Computed formation energy, minimum direct gap, mean nearest-neighbour distance and density of crystals that contain mercury

This memo covers 14 crystals that contain mercury. For each one the table gives formation energy, minimum direct gap, mean nearest-neighbour distance and density, as calculated with r2SCAN in VASP.

```
crystal              formation energy (eV/atom)  minimum direct gap (eV)  mean nearest-neighbour distance (Å)  density (g/cm³)
Mg5HgS6 (P3m1)                          -1.4113                    1.795                               2.4594             3.07
Na2HgO2 (I4/mmm)                        -1.2244                    2.146                               2.1208             6.08
Mg2BeCd2HgS6 (Pm)                       -1.0049                    2.079                               2.3568             4.16
Mg2Hg2SeS3 (P3m1)                       -0.8710                    0.892                               2.5145             5.14
Zn2Cd3HgSe6 (Cm)                        -0.6758                    0.791                               2.5400             5.88
MgHg2S3 (P3m1)                          -0.6717                    0.589                               2.5085             5.79
ZnCdHgSe3 (Cm)                          -0.6018                    0.556                               2.5243             6.33
Cd2HgSeS2 (Imm2)                        -0.5888                    0.659                               2.5715             5.87
ZnCd3HgTe4Se (C222)                     -0.5155                    0.742                               2.7029             6.08
Zn4HgTe5 (I-4)                          -0.4897                    1.263                               2.6661             6.13
Ag2HgI4 (I-4)                           -0.4687                    1.555                               2.8435             5.75
Ag2HgI4 (P-42m)                         -0.4666                    1.398                               2.8409             5.71
ZnBeHgTe3 (Cm)                          -0.3866                    1.347                               2.5520             6.41
CdHg5Se6 (P1)                           -0.3093                    1.121                               2.5266             8.06
```

Sorting by mean nearest-neighbour distance mostly sorts by formation energy as well: crystals with a larger mean nearest-neighbour distance generally show a higher formation energy. Compare ZnCd3HgTe4Se with CdHg5Se6: ZnCd3HgTe4Se has the larger mean nearest-neighbour distance, 2.7029 Å against 2.5266 Å, and still its formation energy is lower, -0.5155 eV/atom against -0.3093 eV/atom.